Using UPET 0.3.1 at the PET-OMAD-S level, we obtained the mean nearest-neighbour distance and density of 15 crystals that contain tungsten, as listed below.

```
crystal       structure  mean nearest-neighbour distance (Å)  density (g/cm³)
ReW3O12            Amm2                                 1.83             7.05
GaW4S8            F-43m                                 2.33             7.81
AlWCO              P3m1                                 1.91             8.62
VWCO               P3m1                                 1.92             9.55
W2MoSi4Ge2           C2                                 2.57             9.63
HfWSiC             Pmmm                                 2.39            11.88
Ir3WO8              R-3                                 1.98            12.63
TiRh2W           P4/mmm                                 2.69            12.64
TaWAs2             Pmm2                                 2.57            13.00
NbW2Mo             C2/m                                 2.74            14.45
NbW2        cubic Laves                                 2.78            14.91
WMo              P4/nmm                                 2.72            14.97
TaWC2              Imma                                 2.19            15.23
TaW7              Im-3m                                 2.74            19.16
Re3W              P-6m2                                 2.73            20.67
```

- Of all entries, NbW2 has the largest mean nearest-neighbour distance (2.78 Å) and ReW3O12 the smallest (1.83 Å).
- Across the table, mean nearest-neighbour distance and density broadly rise together.
- For TiRh2W and TaWC2, the trend does not hold: the mean nearest-neighbour distance is 2.69 Å for TiRh2W and 2.19 Å for TaWC2, whereas the density is 12.64 g/cm³ and 15.23 g/cm³, respectively, so the density of TiRh2W is lower.